## Gap between filled and empty levels and defect formation energy of point defects in crystals that contain selenium

The table lists gap between filled and empty levels and defect formation energy for 9 point defects in crystals that contain selenium. We compute every value with PBE+D3(BJ), running VASP.

```
crystal     crystal structure                                      defect  gap between filled and empty levels (eV)  defect formation energy (eV)
Ga4Te2SeS                P3m1  Ga vacancy (site 1 of 4), cell of 31 atoms                                      0.00                           1.8
Ga3InSe2S2               P3m1                In vacancy, cell of 31 atoms                                      0.00                           2.5
HfSnSe4                 P-3m1         Hf-on-Sn antisite, cell of 24 atoms                                      0.00                          -2.4
Mo2Te2SeS                P3m1           Cu interstitial, cell of 25 atoms                                      0.00                           1.3
Sb2Se3                   Pnma            O interstitial, cell of 41 atoms                                      0.00                          -0.1
HfSnSe3S                 P3m1         Se-on-Sn antisite, cell of 24 atoms                                      0.25                           1.8
SnSeS                    P3m1                 S vacancy, cell of 26 atoms                                      0.30                           1.8
W4TeSe7                  P3m1           Te interstitial, cell of 37 atoms                                      0.46                           3.0
Ga2SeS                    R3m                 S vacancy, cell of 51 atoms                                      0.72                           3.2
```

The S vacancy in Ga2SeS has the highest defect formation energy in the table, 3.2 eV, and the Hf-on-Sn antisite in HfSnSe4 has the lowest, -2.4 eV. When the gap between filled and empty levels goes up, the defect formation energy mostly goes up with it. The Se-on-Sn antisite in HfSnSe3S breaks this: its gap between filled and empty levels is 0.25 eV against 0.00 eV for the In vacancy in Ga3InSe2S2, so it has the larger gap between filled and empty levels, yet its defect formation energy of 1.8 eV is lower than the 2.5 eV of the In vacancy in Ga3InSe2S2. Among these crystals, 6 contain sulfur. Their defect formation energy averages 2.1 eV, compared with 0.2 eV for the others.

The defects are neutral, and their energies are for atoms exchanged with the pure elements.